We calculated the net spin moments per atom outside the frozen 4f shells of 11 crystals of space group Im-3 that contain oxygen with r2SCAN in VASP 6.6.1. The table collects the results. Before the calculations, each structure was relaxed with PBE+U. The column of mean atomic mass comes from the formula, not from the calculations.

```json
[
  {"crystal": "TmMn4Cu3O12", "net moment per atom, without frozen 4f (μB)": 0.800, "mean atomic mass (u)": 38.57},
  {"crystal": "ErMn4Cu3O12", "net moment per atom, without frozen 4f (μB)": 0.800, "mean atomic mass (u)": 38.48},
  {"crystal": "DyCo3Ni4O12", "net moment per atom, without frozen 4f (μB)": 0.100, "mean atomic mass (u)": 38.30},
  {"crystal": "DyMn4Cu3O12", "net moment per atom, without frozen 4f (μB)": 0.800, "mean atomic mass (u)": 38.24},
  {"crystal": "TbCo4Ni3O12", "net moment per atom, without frozen 4f (μB)": 0.539, "mean atomic mass (u)": 38.14},
  {"crystal": "ErMn3Ni4O12", "net moment per atom, without frozen 4f (μB)": 0.800, "mean atomic mass (u)": 37.94},
  {"crystal": "DyZn3Cr4O12", "net moment per atom, without frozen 4f (μB)": 0.450, "mean atomic mass (u)": 37.93},
  {"crystal": "TbMn4Co3O12", "net moment per atom, without frozen 4f (μB)": 1.100, "mean atomic mass (u)": 37.37},
  {"crystal": "ErCr7O12", "net moment per atom, without frozen 4f (μB)": 1.049, "mean atomic mass (u)": 36.16},
  {"crystal": "NdMn7O12", "net moment per atom, without frozen 4f (μB)": 1.400, "mean atomic mass (u)": 36.04},
  {"crystal": "TmAl4Ni3O12", "net moment per atom, without frozen 4f (μB)": 0.050, "mean atomic mass (u)": 32.25}
]
```

Across the table, the net spin moment per atom outside the frozen 4f shells gives no clear indication of the mean atomic mass. NdMn7O12 has the largest net spin moment per atom outside the frozen 4f shells in the table (1.400 μB), and TmAl4Ni3O12 has the smallest net spin moment per atom outside the frozen 4f shells (0.050 μB).